For 11 films that contain iridium, the density of states near the Fermi level and work function were calculated with RPBE, using SIESTA, and are summarised in the table. The geometries were taken from an earlier relaxation with PBEsol.

| crystal | crystal structure | film | DOS within 0.2 eV of the Fermi level (states/eV per atom) | work function (eV) |
|---|---|---|---|---|
| IrRu2(0001) | – | 13 Å, Ru at the surface | 1.166 | 4.80 |
| PdIr(10-11) | R-3m | 9.4 Å | 1.283 | 4.76 |
| Al2CoIr(110) | Heusler | 8.3 Å | 0.617 | 4.68 |
| AgIrRu(0001) | – | 13 Å, Ag at the surface | 0.765 | 4.61 |
| NiIrSi2(110) | Pmm2 | 6.7 Å | 0.400 | 4.60 |
| PdIrGe(100) | P4/nmm | 7.7 Å | 0.675 | 4.55 |
| CoIrRu(0001) | – | 13 Å, Co at the surface | 1.261 | 4.44 |
| CoIr(001) | C2/m | 12.9 Å | 1.446 | 4.41 |
| Ga3Ir(100) | P4_2/mnm | 16.2 Å | 0.317 | 4.36 |
| FeIrRu(0001) | – | 13 Å, Fe at the surface | 1.202 | 4.28 |
| CaHfZnIr(110) | F-43m | 7.0 Å | 0.594 | 2.55 |

The highest density of states near the Fermi level in the table is found for CoIr(001) (1.446 states/eV per atom), the lowest for Ga3Ir(100) (0.317 states/eV per atom). No clear relation between the work function and the density of states near the Fermi level is found in this table.